Maximum shift of a host atom and maximum gap near the Fermi level of 12 point defects in crystals that contain cadmium, from r2SCAN calculations in the unnamed code.

| crystal | crystal structure | defect | max. shift of a host atom (Å) | max. gap near the Fermi level (eV) |
|---|---|---|---|---|
| MnCdSe2 | Cm | Mn-on-Cd antisite, cell of 32 atoms | 0.108 | 1.386 |
| CdHgS2 | R3m | F interstitial, cell of 29 atoms | 0.218 | 0.660 |
| Zn2CdSe3 | P6_3mc | Cd vacancy, cell of 47 atoms | 0.250 | 1.427 |
| Zn2Cd2HgS5 | R3m | S vacancy (next to 3 Cd and 1 Zn), cell of 29 atoms | 0.513 | 1.181 |
| ZnCd6Se3S4 | R3m | Se vacancy (site 3 of 3), cell of 41 atoms | 0.516 | 1.230 |
| ZnCd3S4 | P-42m | S vacancy, −0.5% biaxial strain in the (001) plane, cell of 31 atoms | 0.574 | 2.270 |
| CdHg2Se3 | P3m1 | Hg-on-Se antisite (next to 4 Hg), cell of 24 atoms | 0.586 | 0.386 |
| Zn3Cd4SeS6 | R3m | S vacancy (site 5 of 6), cell of 41 atoms | 0.685 | 1.136 |
| Zn2CdTe2S | Cm | Te vacancy (next to 2 Cd and 2 Zn), cell of 35 atoms | 0.790 | 1.537 |
| ZnCd2Hg3Te3S3 | Cm | Ar interstitial, cell of 37 atoms | 1.116 | 0.332 |
| MgZnCd2S4 | Pm | S vacancy (next to 3 Cd and 1 Mg), cell of 31 atoms | 1.141 | 2.547 |
| Zn4Cd2Te3S3 | Cm | Te vacancy (site 1 of 3), cell of 35 atoms | 1.183 | 1.507 |

In this table, maximum shift of a host atom does not follow maximum gap near the Fermi level in any clear way. The Te vacancy in Zn4Cd2Te3S3 tops the table in maximum shift of a host atom with 1.183 Å, and the Mn-on-Cd antisite in MnCdSe2 comes last with 0.108 Å. Averaged over the 3 crystals that contain tellurium, maximum shift of a host atom is 1.030 Å. The remaining crystals average 0.510 Å.